In a series of SIESTA 5.4.2 calculations with vdW-DF-cx, the maximum zone-centre phonon frequency without LO shift, minimum direct gap, density and mean nearest-neighbour distance were determined for 10 crystals of two elements, and the table summarizes the outcome.

```
crystal           max. phonon at Γ, no LO shift (cm⁻¹)  minimum direct gap (eV)  density (g/cm³)  mean nearest-neighbour distance (Å)
BN (Fmm2)                                       1388.2                      4.4            2.374                               1.4583
BN (R3m)                                        1386.8                      4.6            2.408                               1.4588
Si3N4 (P6_3/m)                                  1033.9                      4.3            3.128                               1.7459
BP (wurtzite)                                    813.9                      2.7            2.909                               1.9737
GeO2 (rutile)                                    805.7                      0.8            5.929                               1.9115
WSe2 (P6_3/mmc)                                  298.9                      1.6            9.219                               2.5593
MoTe2 (P6_3/mmc)                                 291.8                      1.0            7.623                               2.7447
InS (C2/m)                                       287.7                      1.1            5.376                               2.5621
ZnSe (wurtzite)                                  219.4                      1.4            5.143                               2.4722
CsF (CsCl type)                                  104.5                      6.1            5.623                               3.0771
```

Crystals with a higher maximum zone-centre phonon frequency without LO shift tend to have a smaller mean nearest-neighbour distance, although the trend is not strict. Not all crystals follow the trend, as MoTe2 and ZnSe show. The maximum zone-centre phonon frequency without LO shift is higher for MoTe2 (291.8 cm⁻¹ versus 219.4 cm⁻¹), but the mean nearest-neighbour distance of MoTe2, 2.7447 Å, is larger than that of ZnSe, 2.4722 Å. The maximum zone-centre phonon frequency without LO shift spans a range from 104.5 cm⁻¹ for CsF up to 1388.2 cm⁻¹ for BN (Fmm2). Averaged over the 3 crystals that contain nitrogen, the maximum zone-centre phonon frequency without LO shift comes to 1269.6 cm⁻¹, compared with 403.1 cm⁻¹ for the others.